## Table: density, volume per atom and density of states near the Fermi level, crystals that contain germanium

Calculated density, volume per atom and density of states near the Fermi level for 14 crystals that contain germanium (PBEsol, the unnamed code). Mean atomic masses were taken from the formulae and are not outputs of the runs.

| crystal | mean atomic mass (u) | density (g/cm³) | volume per atom (Å³) | DOS within 0.2 eV of the Fermi level (states/eV per atom) |
|---|---|---|---|---|
| Ta3Co3SiGe2 (P-6) | 99.22 | 12.21 | 13.50 | 0.76 |
| GeP3 (R-3m) | 41.39 | 4.03 | 17.03 | 0.22 |
| Si5Ge4C (R3m) | 44.30 | 3.88 | 18.98 | 0.09 |
| Ti2MoSi4Ge2 (C222) | 49.92 | 5.88 | 14.11 | 0.30 |
| InNi4Ge3 (Im-3m) | 70.94 | 8.93 | 13.19 | 0.49 |
| CdGeAsP (R3m) | 72.73 | 5.01 | 24.13 | 0.36 |
| SiGe6C (P3m1) | 59.48 | 5.03 | 19.66 | 0.08 |
| V2Ru3Ge2 (R3m) | 78.62 | 9.15 | 14.26 | 0.19 |
| Ge4C (I-4m2) | 60.51 | 5.62 | 17.88 | 0.10 |
| In2GeTe2S2 (I-4m2) | 88.80 | 5.70 | 25.89 | 0.31 |
| NiGe (P6/mmm) | 65.66 | 7.91 | 13.78 | 0.64 |
| VGe (P2_13) | 61.79 | 7.35 | 13.96 | 0.53 |
| Ni4Si3Ge (R3) | 48.96 | 7.05 | 11.53 | 0.34 |
| ScZrGa2Ge2 (Amm2) | 70.15 | 6.69 | 17.42 | 0.38 |

The volume per atom broadly runs against the density: a higher density usually comes with a smaller volume per atom. Against the trend, V2Ru3Ge2 has a volume per atom of 14.26 Å³, larger than the 11.53 Å³ of Ni4Si3Ge, even though its density of 9.15 g/cm³ is higher than the 7.05 g/cm³ of Ni4Si3Ge. V2Ru3Ge2 is the denser of the two even though its volume per atom is larger. The reason is its heavier atoms: a mean atomic mass of 78.62 u against 48.96 u for Ni4Si3Ge. In2GeTe2S2 and GeP3 also go against the trend. In2GeTe2S2 has the higher density (5.70 g/cm³ against 4.03 g/cm³), yet its volume per atom is larger (25.89 Å³ against 17.03 Å³). Density is mean atomic mass over volume per atom. In2GeTe2S2 takes up more room per atom than GeP3, but its atoms are heavier on average (88.80 u against 41.39 u), and that is why it comes out denser. The density hardly differs between Ge4C (5.62 g/cm³) and In2GeTe2S2 (5.70 g/cm³), yet the volume per atom does: 17.88 Å³ against 25.89 Å³.